### Band gap, surface energy, mean nearest-neighbour distance and density of states near the Fermi level of films that contain indium

The entries in the table are the band gap, surface energy, mean nearest-neighbour distance and density of states near the Fermi level of 10 films that contain indium, computed with PBE in the unnamed code.

```
crystal           crystal structure    film  band gap (eV)  surface energy (J/m²)  mean nearest-neighbour distance (Å)  DOS within 0.2 eV of the Fermi level (states/eV per atom)
La6MgIn(010)                     Cm   3.8 Å          0.000                   0.82                               3.3195                                                       1.73
MgIn3(100)                   I4/mmm   9.2 Å          0.000                   0.45                               3.2319                                                       0.50
In2TeSe(110)                 P4/mmm   6.1 Å          0.000                   0.09                               2.9209                                                       0.39
In2Ag(101)                   I4/mcm   6.7 Å          0.000                   0.47                               2.8910                                                       0.51
In3Ag5(11-20)                 P-3m1   7.8 Å          0.000                   0.47                               2.8902                                                       0.33
In2Au(110)             antifluorite   7.1 Å          0.000                   0.50                               2.8767                                                       0.43
InPd2Sb(100)                   Pmma   5.3 Å          0.000                   0.51                               2.7149                                                       0.45
In3Ni2(0001)                  P-3m1  10.7 Å          0.000                   0.99                               2.6633                                                       0.52
Ta4InTe4Se4(001)              F-43m  11.2 Å          0.000                   0.18                               2.6304                                                       0.39
In2Ni3Bi2(110)                 C2/m   4.0 Å          0.000                   0.69                               2.5478                                                       0.70
```

Of the crystals listed, In3Ni2(0001) has the highest surface energy, 0.99 J/m², and In2TeSe(110) the lowest, 0.09 J/m². Crystals with a higher surface energy tend to have a higher density of states near the Fermi level as well, although the trend is not without exceptions. The trend does not hold for In2Au(110) and MgIn3(100). With 0.50 J/m², In2Au(110) has the higher surface energy (against 0.45 J/m² for MgIn3(100)), but its density of states near the Fermi level is lower: 0.43 states/eV per atom against 0.50 states/eV per atom. Another case of this kind is InPd2Sb(100) compared with In2Ag(101). Although the surface energy of InPd2Sb(100) (0.51 J/m²) is higher than that of In2Ag(101) (0.47 J/m²), the density of states near the Fermi level of InPd2Sb(100) (0.45 states/eV per atom) is lower than that of In2Ag(101) (0.51 states/eV per atom).